## Maximum atomic spin moment and density of states near the Fermi level for a set of crystals of two elements

Calculations with WC in FLEUR provided the maximum atomic spin moment and density of states near the Fermi level of the 11 crystals of two elements in the table. Atomic positions and cell parameters were taken from earlier relaxations with PBEsol.

```
crystal    structure  max. spin moment of an atom (μB)  DOS within 0.2 eV of the Fermi level (states/eV per atom)
Li7Mo          Fm-3m                              2.51                                                        0.5
CoIr            P3m1                              1.61                                                        1.1
DyAl2    cubic Laves                              4.80                                                        4.8
Co3Ni2          C2/m                              1.68                                                        1.0
Ni3Au           R-3m                              0.69                                                        1.5
SmS        rock salt                              5.63                                                        3.9
Fe2Co         I4/mmm                              1.89                                                        1.7
CoSi2         P6/mmm                              0.00                                                        1.0
MnO2            Pnnm                              2.30                                                        0.2
FeSn          P6/mmm                              1.74                                                        0.9
AlFe3     Cu3Au type                              2.25                                                        0.7
```

Sorting the crystals by density of states near the Fermi level does not produce any clear ordering in maximum atomic spin moment. Of the crystals in the table, SmS has the largest maximum atomic spin moment (5.63 μB) and CoSi2 the smallest maximum atomic spin moment (0.00 μB).